Density, mean nearest-neighbour distance and minimum direct gap of crystals of space group R3m

For 14 crystals of space group R3m we have calculated the density, mean nearest-neighbour distance and minimum direct gap with HSE06, and the runs were done in the unnamed plane-wave code. The results are tabulated below. The mean atomic mass is not a calculated result. It follows directly from the formula.

```
crystal     mean atomic mass (u)  density (g/cm³)  mean nearest-neighbour distance (Å)  minimum direct gap (eV)
CdTe                         120              5.6                                 2.84                     1.53
MgCd4Te5                     111              5.3                                 2.83                     1.72
AlGaIn2Sb4                   102              5.3                                 2.71                     0.43
ScAgSeS                       66              5.3                                 2.68                     2.73
BeCd4Te4Se                   105              5.5                                 2.67                     1.39
CdSe                          96              5.5                                 2.66                     1.51
ZnBiAsSe                     107              5.9                                 2.56                     0.63
CdS                           72              4.7                                 2.55                     2.14
Al4HgAs4Se                    69              4.8                                 2.46                     1.91
Ga4SbAs4N                     71              5.5                                 2.35                     1.42
CdO                           64              6.5                                 2.19                     1.07
KNbO3                         36              4.6                                 2.05                     4.88
MgGaInO4                      39              5.6                                 1.98                     3.93
ZnO                           41              5.7                                 1.98                     2.48
```

CdO 2.19 Å, CdS 2.55 Å, CdSe 2.66 Å, CdTe 2.84 Å: here one element moves down its group whilst the others stay fixed, and each step brings a rise in mean nearest-neighbour distance. There is a general tendency in the table for a larger mean nearest-neighbour distance to go with a higher mean atomic mass, although it does not hold for every pair. It does not hold for ScAgSeS against ZnBiAsSe: mean nearest-neighbour distance 2.68 Å against 2.56 Å, but mean atomic mass 66 u against 107 u, so the mean atomic mass of ScAgSeS is lower.